## Computed formation energy and volume per atom for crystals of space group C2/m

This table brings together 12 crystals of space group C2/m and their formation energy and volume per atom. The numbers come from PET-OMat-S calculations run in UPET. We did not calculate the mean atomic mass. It is simply worked out from the chemical formula.

```
crystal	formation energy (eV/atom)	volume per atom (Å³)	mean atomic mass (u)
BaPd2As2	-0.74	21.75	100.00
Sn6Te3Se2S	-0.36	29.71	107.09
Sc4GaN5	-1.56	11.23	31.96
Rh5Ru	0.01	13.99	102.60
Sr3Ir2S7	-0.96	22.12	72.64
Ir5Ru	-0.02	14.37	177.03
W3Mo2Si10	-0.39	13.63	68.28
Sc4InN5	-1.51	11.82	36.47
Au4Pd	-0.08	17.36	178.86
AlCu	-0.21	13.97	45.26
Hf2Nb4C3	-0.55	14.95	84.96
Sc4AlN5	-1.77	10.97	27.68
```

The mean atomic mass and the volume per atom mostly go up together in this table: a higher mean atomic mass usually comes with a larger volume per atom. Not all crystals follow this pattern. The mean atomic mass is higher for Ir5Ru (177.03 u) than for Sr3Ir2S7 (72.64 u), whereas the volume per atom of Ir5Ru (14.37 Å³) is smaller than that of Sr3Ir2S7 (22.12 Å³). On average, the volume per atom is 11.34 Å³ for the 3 crystals that contain nitrogen and 17.98 Å³ for the rest.